For 8 phosphorus-doped crystals we calculated the distance to the site's neighbours and change in volume per atom with PBEsol, using GPAW, and collected the results in the table below.

| crystal | crystal structure | defect | mean distance to neighbours (Å) | change in volume (%) |
|---|---|---|---|---|
| SiGe4Sn | P3m1 | P-doped, cell of 24 atoms | 2.4204 | -2.34 |
| Cd2TeSe | R3m | P-doped, −2.4% biaxial strain in the (0001) plane, cell of 28 atoms | 2.4737 | -1.07 |
| Cd5Se2S3 | R3m | P-doped, cell of 30 atoms | 2.4778 | -0.89 |
| CdHgTeS | R3m | P-doped, cell of 28 atoms | 2.4763 | -0.56 |
| Si7Ge | P-4m2 | P-doped, −3% biaxial strain in the (001) plane, cell of 32 atoms | 2.3231 | -0.55 |
| Si3Ge5 | P3m1 | P-doped, cell of 48 atoms | 2.3633 | -0.32 |
| Ti2AlC | P6_3/mmc | P-doped, cell of 32 atoms | 2.2673 | 2.65 |
| Si3GeO8 | Cmmm | P-doped, cell of 24 atoms | 2.1312 | 8.39 |

The change in volume per atom and the distance to the site's neighbours mostly move in opposite directions: a larger change in volume per atom usually comes with a smaller distance to the site's neighbours. P-doped Cd5Se2S3 and P-doped SiGe4Sn are an example where the tendency fails: the change in volume per atom of P-doped Cd5Se2S3 is larger (-0.89 % against -2.34 %), and still its distance to the site's neighbours, 2.4778 Å, is larger than the 2.4204 Å found for P-doped SiGe4Sn. The largest distance to the site's neighbours here is that of P-doped Cd5Se2S3, 2.4778 Å, and the smallest is that of P-doped Si3GeO8, 2.1312 Å.